Here we give the mean nearest-neighbour distance, maximum zone-centre phonon frequency without LO shift and minimum optical phonon frequency for 16 crystals that contain nitrogen. These are calculated values, obtained with vdW-DF-C09 in SIESTA.

```
crystal     structure  mean nearest-neighbour distance (Å)  max. phonon at Γ, no LO shift (cm⁻¹)  min. optical phonon at Γ (cm⁻¹)
HfNF     half-Heusler                               2.2225                                   538                           213.05
Sc2GaN3         P-3m1                               2.1936                                   649                           126.93
TiBrN            Pmmn                               2.1936                                   657                            74.03
InN          wurtzite                               2.1793                                   543                            76.12
HfTiN2           Pmmn                               2.1688                                   683                           149.71
Ti3NbN4         Pm-3m                               2.1351                                   593                           203.67
HfVN2            Pmmn                               2.1291                                   701                           143.57
LiZnN    half-Heusler                               2.1110                                   531                           397.55
Al2PN             R3m                               2.0432                                   633                           147.20
LiFeN          P6_3mc                               1.9256                                   728                            56.65
InBSbN           P3m1                               1.9122                                   842                            61.55
MgGeN2           P3m1                               1.8973                                   786                           150.14
AlBPN           P-6m2                               1.8455                                  1034                            54.04
B2AsN           P-6m2                               1.7690                                  1200                          −306.87
InBN2            P3m1                               1.7167                                  1127                           181.68
B2PN            P-6m2                               1.7022                                  1356                          −299.79
```

The maximum zone-centre phonon frequency without LO shift ranges from 531 cm⁻¹ for LiZnN to 1356 cm⁻¹ for B2PN. Where the maximum zone-centre phonon frequency without LO shift is higher, the mean nearest-neighbour distance is usually smaller.

The rule does not hold for every pair. Although TiBrN has the higher maximum zone-centre phonon frequency without LO shift (657 cm⁻¹, compared with 531 cm⁻¹ for LiZnN), its mean nearest-neighbour distance of 2.1936 Å is larger than the 2.1110 Å of LiZnN. Among the crystals that contain boron, 5 in number, the mean maximum zone-centre phonon frequency without LO shift is 1112 cm⁻¹, against 640 cm⁻¹ among the others. In the phonon table, any negative frequency should be taken as an imaginary one. A structure with imaginary frequencies is not stable in the form that was computed.